# Numerical experiment: maximum shift of a host atom, defect formation energy and outward shift of the neighbours of point defects in crystals that contain titanium

Recorded below are the maximum shift of a host atom, defect formation energy and outward shift of the neighbours of 18 point defects in crystals that contain titanium. Every value was calculated with PET-MAD-S 1.6 using UPET.

| crystal | crystal structure | defect | max. shift of a host atom (Å) | defect formation energy (eV) | mean outward shift of neighbours (Å) |
|---|---|---|---|---|---|
| Ti2P | P-62m | Ti-on-P antisite (site 1 of 2), cell of 27 atoms | 0.34 | 6.358 | 0.08 |
| HfTiNb2Si4 | R3m | Nb vacancy (site 1 of 2), cell of 31 atoms | 0.34 | 1.824 | -0.31 |
| Ti3NbO8 | Cmmm | Ti vacancy (site 1 of 2), cell of 23 atoms | 0.26 | 10.745 | 0.17 |
| Ti2TaAl8Ru | Amm2 | Al vacancy (next to 6 Al, 2 Ru, 1 Ta and 3 Ti), cell of 35 atoms | 0.20 | 1.906 | -0.02 |
| TiOsP | P-62m | Os vacancy, cell of 26 atoms | 0.18 | 1.063 | -0.03 |
| Hf2Ti2NbN5 | Cm | Ti vacancy (site 2 of 2), cell of 29 atoms | 0.16 | 2.284 | 0.11 |
| Ti2NbN3 | Immm | Nb vacancy, cell of 29 atoms | 0.12 | 1.148 | 0.02 |
| TiNb3C2N2 | P-6m2 | N vacancy, cell of 31 atoms | 0.09 | 2.686 | 0.03 |
| ZrTi3Si3Ge | Pm | Ti-on-Zr antisite, cell of 32 atoms | 0.07 | 0.336 | -0.05 |
| ZrTi4N5 | C2/m | N vacancy (next to 6 Ti), cell of 29 atoms | 0.07 | 2.766 | 0.07 |
| HfTi2N3 | P-3m1 | N vacancy (next to 6 Ti), cell of 23 atoms | 0.07 | 2.877 | 0.07 |
| Ti2AlN | P6_3/mmc | N vacancy, cell of 31 atoms | 0.06 | 5.107 | 0.05 |
| TiS | NiAs type | S vacancy, cell of 35 atoms | 0.05 | 4.133 | 0.00 |
| Ti5Re24 | I-43m | Re-on-Ti antisite (next to 12 Re and 4 Ti), cell of 29 atoms | 0.05 | 0.181 | -0.01 |
| ZrHfTiN3 | Imm2 | N vacancy (site 3 of 3), cell of 29 atoms | 0.05 | 3.109 | 0.02 |
| TiWN2 | P-3m1 | N vacancy, cell of 35 atoms | 0.03 | 2.841 | 0.01 |
| Ti4NbIr2Re | R-3m | Re-on-Ir antisite, cell of 32 atoms | 0.03 | 1.232 | 0.00 |
| Ti5Nb | P6/mmm | Nb-on-Ti antisite (14-fold site), cell of 36 atoms | 0.01 | 0.160 | 0.00 |

The defect formation energy and the maximum shift of a host atom show no evident connection here.

The defects considered carry no charge. Their energies are stated for atoms exchanged with the pure elements.